# Point defects in crystals that contain oxygen: gap between filled and empty levels and distance to the site's neighbours

Below are gap between filled and empty levels and distance to the site's neighbours of 13 point defects in crystals that contain oxygen. None of the values is measured. They were computed in the unnamed plane-wave code with r2SCAN+rVV10.

```
crystal    crystal structure                      defect  gap between filled and empty levels (eV)  mean distance to neighbours (Å)
Y2O3                   P-3m1  Se-doped, cell of 45 atoms                                       4.0                           2.7409
In2Ge2O7               Fd-3m  Si-doped, cell of 44 atoms                                       2.1                           1.7946
ZnAl2O4               spinel  Ga-doped, cell of 56 atoms                                       4.6                           1.9743
InGaZnO4                 R3m  Mn-doped, cell of 49 atoms                                       0.7                           2.0662
NbInO4                  P2/c  Ge-doped, cell of 24 atoms                                       0.0                           2.0080
Mg3Zn2O5              I4/mmm  In-doped, cell of 50 atoms                                       0.0                           2.1747
TaNO                  P2_1/c                     4.17% P                                       1.6                           2.3579
Sr2SnO4                 Cmce  Ga-doped, cell of 28 atoms                                       0.0                           1.9813
SrTiO3                I4/mcm   W-doped, cell of 40 atoms                                       0.0                           2.6711
In2O3                   R-3c  Fe-doped, cell of 40 atoms                                       1.3                           2.0804
Bi2SeO2               I4/mmm  Fe-doped, cell of 25 atoms                                       0.5                           1.9800
CrO3                    Ama2  Cl-doped, cell of 32 atoms                                       0.1                           2.2304
ScGa2InO6              P-3m1  Ge-doped, cell of 30 atoms                                       0.0                           1.8661
```

Ga-doped ZnAl2O4 and Fe-doped Bi2SeO2 have nearly the same distance to the site's neighbours: 1.9743 Å and 1.9800 Å. Their gaps between filled and empty levels differ clearly: 4.6 eV and 0.5 eV. Knowing the distance to the site's neighbours of a crystal here says little about its gap between filled and empty levels.